The table below lists Young's modulus, bulk modulus, Debye temperature and mean nearest-neighbour distance for 16 crystals that contain lutetium. All values were calculated with MACE-MPA-0 in MACE 0.3.16.

```
crystal        structure  Young's modulus (GPa)  bulk modulus (GPa)  elastic Debye temperature (K)  mean nearest-neighbour distance (Å)
Lu2Si3N4O3       P-42_1m                    215              154.08                         532.29                                1.785
Lu2NbAlO7             Cm                    127              119.60                         384.57                                1.895
LaLuSc2Al4O12       C2/m                    211              166.31                         590.58                                1.929
Lu4NbAlO10            Cc                    112               88.91                         338.58                                1.936
LuYSc2Ta4O16          C2                    161              159.17                         408.31                                1.965
LuGa3O6               R3                    182              174.96                         460.97                                1.974
LuTaO4                C2                    157              141.59                         365.63                                1.979
LuTiB4              Immm                    522              242.49                         843.68                                2.022
LuScO3             P-3m1                    108              161.33                         335.64                                2.171
Lu4Y2O9               R3                    141              158.71                         349.30                                2.224
LuSc2N3             Immm                    374              192.85                         679.80                                2.273
Lu2In3N5            Immm                    266              170.12                         465.61                                2.337
LuInN2            P4/mmm                    304              179.00                         491.16                                2.353
LaLuBiP              R3m                     90               67.35                         226.14                                2.958
Lu2MgAl          Heusler                     87               57.36                         256.15                                3.129
La6LuSc             Pmm2                     34               32.28                         146.46                                3.571
```

Crystals with a higher Debye temperature mostly have a higher Young's modulus as well. It is a tendency, not a strict rule. LaLuSc2Al4O12 and Lu2In3N5 go against this. LaLuSc2Al4O12 has the higher Debye temperature, 590.58 K against 465.61 K. Yet its Young's modulus is lower, 211 GPa against 266 GPa.